The table below gives the minimum direct gap, electron affinity and ionisation energy of 6 films with (11-20) faces. All values were obtained from WC calculations carried out in PySCF. The structures were not relaxed in this step but had already been optimised with r2SCAN.

```
crystal          crystal structure    film  minimum direct gap (eV)  electron affinity (eV)  ionisation energy (eV)
Cd2TeS(11-20)                  R3m   6.5 Å                      1.5                    3.92                    5.46
Al2SbAs(11-20)                 R3m  10.5 Å                      1.0                    4.39                    4.89
Al2InAs3(11-20)               P3m1   6.2 Å                      0.5                    4.71                    5.17
AlTlAsP(11-20)                P3m1  12.3 Å                      0.6                    4.24                    4.74
AlBSb2(11-20)                  R3m   4.0 Å                      1.1                    4.07                    5.16
CdHgTeSe(11-20)               P3m1   9.1 Å                      1.1                    4.28                    5.38
```

In general, the electron affinity tends to be smaller where the minimum direct gap is larger. This tendency is not without exceptions. Al2SbAs(11-20) has a larger minimum direct gap than AlTlAsP(11-20) (1.0 eV against 0.6 eV), yet its electron affinity is larger (4.39 eV against 4.24 eV). Averaged over the 3 crystals that contain arsenic, the minimum direct gap is 0.7 eV. For the other crystals the mean is 1.2 eV. The largest minimum direct gap in the table is that of Cd2TeS(11-20) (1.5 eV), and the smallest is that of Al2InAs3(11-20) (0.5 eV).